Calculations with SevenNet-0, carried out in SevenNet, give the surface energy and mean nearest-neighbour distance of the 10 films with (10-10) faces listed below.

```
crystal         crystal structure    film  surface energy (J/m²)  mean nearest-neighbour distance (Å)
Hf2CN(10-10)                P-3m1  11.0 Å                   2.01                                 2.26
NiRu(10-10)                  R-3m   4.5 Å                   2.12                                 2.34
ScGaO3(10-10)            P6_3/mmc   5.7 Å                   0.72                                 1.96
FeNi(10-10)                  R-3m   3.6 Å                   2.17                                 2.42
CuAuSn2(10-10)              P-3m1   3.7 Å                   0.38                                 2.67
MgTe(10-10)              wurtzite   4.0 Å                   0.24                                 2.77
Hf2S(10-10)              P6_3/mmc   5.9 Å                   1.52                                 2.59
BaMg2(10-10)             P6_3/mmc   5.7 Å                   0.22                                 3.28
WB3(10-10)                   R-3m   6.0 Å                   2.82                                 1.84
Nb2AlC(10-10)            P6_3/mmc   5.4 Å                   2.45                                 2.27
```

With 3.28 Å, BaMg2(10-10) shows the largest mean nearest-neighbour distance of the set, whereas WB3(10-10), at 1.84 Å, shows the smallest mean nearest-neighbour distance. Where the mean nearest-neighbour distance is larger, the surface energy is mostly lower. FeNi(10-10) and ScGaO3(10-10) run against this tendency: the mean nearest-neighbour distance of FeNi(10-10) is larger (2.42 Å against 1.96 Å), yet its surface energy is higher (2.17 J/m² against 0.72 J/m²).